Band gaps for a set of crystals that contain tellurium

We calculated the band gaps for 7 crystals that contain tellurium using HSEsol+SOC in the unnamed plane-wave code, and the results are gathered in the table. Structures were relaxed with r2SCAN first, and the properties were then calculated on those fixed structures with a different method. No calculation is behind the mean atomic mass. It is fixed by the composition given in the formula.

| crystal | structure | band gap (eV) | mean atomic mass (u) |
|---|---|---|---|
| Zn5Te2Se3 | R3m | 1.11 | 81.90 |
| Ca4TeSe3 | Pm-3m | 2.51 | 65.60 |
| Cd5Te2Se3 | R3m | 0.56 | 105.42 |
| Zn4TeSe3 | Pm-3m | 0.00 | 78.25 |
| Cd4TeSe3 | Pm-3m | 0.00 | 101.77 |
| Hg5Te2Se3 | R3m | 0.00 | 149.51 |
| Mg4TeSe3 | Pm-3m | 1.78 | 57.72 |

In Zn5Te2Se3 1.11 eV, Cd5Te2Se3 0.56 eV, Hg5Te2Se3 0.00 eV, a single element moves down its group from one entry to the next, and each step brings a drop in the band gap. Looking down the table, you will see that a smaller band gap mostly comes with a higher mean atomic mass, although not in every case. The trend does not hold for Cd5Te2Se3 compared with Zn4TeSe3. Although Cd5Te2Se3 has the higher mean atomic mass, 105.42 u against 78.25 u, its band gap of 0.56 eV is larger than the 0.00 eV of Zn4TeSe3.